Table: mean nearest-neighbour distance, formation energy and density of crystals of three elements

This table collects calculated mean nearest-neighbour distance, formation energy and density for 12 crystals of three elements. The calculations used PBEsol and were carried out in VASP 6.6.1. The mean atomic mass is not a calculated result but follows directly from the formula.

| crystal | structure | mean nearest-neighbour distance (Å) | formation energy (eV/atom) | density (g/cm³) | mean atomic mass (u) |
|---|---|---|---|---|---|
| GeSnPb12 | R3m | 2.917 | 0.302 | 8.075 | 191 |
| In3Ni3Sn2 | Pm | 2.598 | −0.079 | 8.514 | 95 |
| Cu3TeSe | P4mm | 2.484 | −0.091 | 7.652 | 79 |
| LiIn2Cd | F-43m | 3.056 | −0.106 | 6.591 | 87 |
| NbAl10Mo | R-3 | 2.711 | −0.247 | 4.070 | 38 |
| Nd2NiSi3 | P-6m2 | 2.556 | −0.719 | 6.302 | 72 |
| ScAgTe2 | R3m | 2.758 | −0.764 | 6.031 | 102 |
| LiCrS2 | C2/m | 2.418 | −1.030 | 3.426 | 31 |
| Zn3Cu2O5 | R3m | 1.951 | −1.063 | 5.806 | 40 |
| Ti2SeS | P-6m2 | 2.484 | −1.388 | 5.583 | 52 |
| MgNb2O5 | Cmcm | 1.959 | −2.613 | 4.900 | 36 |
| LiInF4 | Pbcn | 2.012 | −2.682 | 4.699 | 33 |

Of the crystals in the table, GeSnPb12 has the highest formation energy, at 0.302 eV/atom, and LiInF4 has the lowest formation energy, at −2.682 eV/atom. The density mostly increases along with the formation energy, with some exceptions.

Compare NbAl10Mo and Zn3Cu2O5: the formation energy is −0.247 eV/atom for NbAl10Mo and −1.063 eV/atom for Zn3Cu2O5, so NbAl10Mo has the higher formation energy. Its density is nevertheless lower, at 4.070 g/cm³ against 5.806 g/cm³. A further case concerns LiCrS2 and MgNb2O5. Here LiCrS2 has the higher formation energy, −1.030 eV/atom against −2.613 eV/atom for MgNb2O5, and its density (3.426 g/cm³) is still lower than that of MgNb2O5 (4.900 g/cm³).